The table lists formation energy and net spin moment per atom for 16 crystals that contain vanadium, calculated with PBE+D3(BJ) in GPAW 26.7.0. Mean atomic mass is not a calculated result. It follows from the formula.

| crystal | mean atomic mass (u) | formation energy (eV/atom) | net moment per atom (μB) |
|---|---|---|---|
| VBiBr2N2 (Amm2) | 74.62 | 0.53 | 0.0 |
| VMn2SbTe5 (P3m1) | 102.29 | -0.12 | 1.3 |
| NbVSn2Te8 (P2/m) | 116.84 | -0.17 | 0.2 |
| VPSe2S2 (P3m1) | 50.66 | -0.32 | 0.1 |
| VAlTe2Se2 (Pm) | 81.84 | -0.45 | 0.2 |
| VInP2Cl2 (Pm) | 49.77 | -0.52 | 0.3 |
| VSnSe2S2 (P2/m) | 65.29 | -0.55 | 0.1 |
| VWSe4 (P-6m2) | 91.78 | -0.63 | 0.1 |
| VMoSe3S (P3m1) | 69.31 | -0.77 | 0.1 |
| VReMo2S8 (P-6m2) | 57.13 | -0.86 | 0.1 |
| NbVSe2S2 (P3m1) | 60.99 | -0.92 | 0.2 |
| TaVW2S8 (Pmm2) | 71.34 | -1.02 | 0.1 |
| ZrVSe2S2 (P-3m1) | 60.70 | -1.06 | 0.2 |
| Ti3VSe3S5 (P3m1) | 49.31 | -1.09 | 0.1 |
| ZrVS4 (P2/m) | 45.07 | -1.26 | 0.2 |
| VCl3 (R-3) | 39.32 | -1.35 | 0.5 |

The formation energy of VBiBr2N2, 0.53 eV/atom, is the highest in the table. That of VCl3, -1.35 eV/atom, is the lowest. Crystals with a higher formation energy mostly have a higher mean atomic mass, with some exceptions. Compare VPSe2S2 and TaVW2S8. VPSe2S2 has a higher formation energy (-0.32 eV/atom vs -1.02 eV/atom), but its mean atomic mass is lower: 50.66 u vs 71.34 u. The same holds for VInP2Cl2 and NbVSe2S2, with -0.52 eV/atom and -0.92 eV/atom for formation energy, and 49.77 u and 60.99 u for mean atomic mass. So VInP2Cl2 combines the higher formation energy with the lower mean atomic mass. The 3 crystals that contain tellurium have a mean formation energy of -0.25 eV/atom, the rest -0.76 eV/atom.